This table gives the density of states near the Fermi level, density and mean nearest-neighbour distance of 12 crystals of space group C2/m. The figures were calculated, using PBEsol within GPAW. The mean atomic mass in the table is not a calculated result. It follows directly from the chemical formula.

<table>
<tr><th>crystal</th><th>DOS within 0.2 eV of the Fermi level (states/eV per atom)</th><th>density (g/cm³)</th><th>mean nearest-neighbour distance (Å)</th><th>mean atomic mass (u)</th></tr>
<tr><td>TaNbAl6</td><td>0.14</td><td>5.776</td><td>2.71</td><td>54.47</td></tr>
<tr><td>NaLiGa8</td><td>0.21</td><td>5.045</td><td>2.66</td><td>58.77</td></tr>
<tr><td>MnAl2B6</td><td>0.29</td><td>3.962</td><td>1.90</td><td>19.31</td></tr>
<tr><td>NaHfGa8</td><td>0.34</td><td>6.688</td><td>2.69</td><td>75.93</td></tr>
<tr><td>ZrTi2MoC4</td><td>0.34</td><td>6.485</td><td>2.16</td><td>41.37</td></tr>
<tr><td>ZrHf2TiN4</td><td>0.36</td><td>10.362</td><td>2.20</td><td>69.01</td></tr>
<tr><td>Ta2Nb2Mo2C3</td><td>0.37</td><td>10.841</td><td>2.14</td><td>86.18</td></tr>
<tr><td>MgPb</td><td>0.43</td><td>7.606</td><td>3.11</td><td>115.75</td></tr>
<tr><td>Al4Ni3</td><td>0.50</td><td>4.791</td><td>2.40</td><td>40.57</td></tr>
<tr><td>WMo</td><td>0.54</td><td>14.978</td><td>2.71</td><td>139.90</td></tr>
<tr><td>Ti2FeSe2S2</td><td>0.56</td><td>5.661</td><td>2.35</td><td>53.38</td></tr>
<tr><td>BaNi2As2</td><td>0.70</td><td>6.918</td><td>2.53</td><td>80.91</td></tr>
</table>

There is a tendency, rather than a strict rule, for a higher mean atomic mass to accompany a higher density. Compare NaLiGa8 with ZrTi2MoC4. The mean atomic mass is 58.77 u for NaLiGa8 and 41.37 u for ZrTi2MoC4, so NaLiGa8 has the higher mean atomic mass, but its density is lower: 5.045 g/cm³ against 6.485 g/cm³. Although the atoms of NaLiGa8 are heavier, it is less dense than ZrTi2MoC4. The reason is that they take up more room: the volume per atom is 19.3 Å³ for NaLiGa8 against 10.6 Å³ for ZrTi2MoC4, and density is mean atomic mass divided by volume per atom. Averaged over the 3 crystals that contain molybdenum, the density is 10.768 g/cm³. For the remaining crystals it is 6.312 g/cm³. The highest density in the table belongs to WMo, at 14.978 g/cm³, and the lowest to MnAl2B6, at 3.962 g/cm³.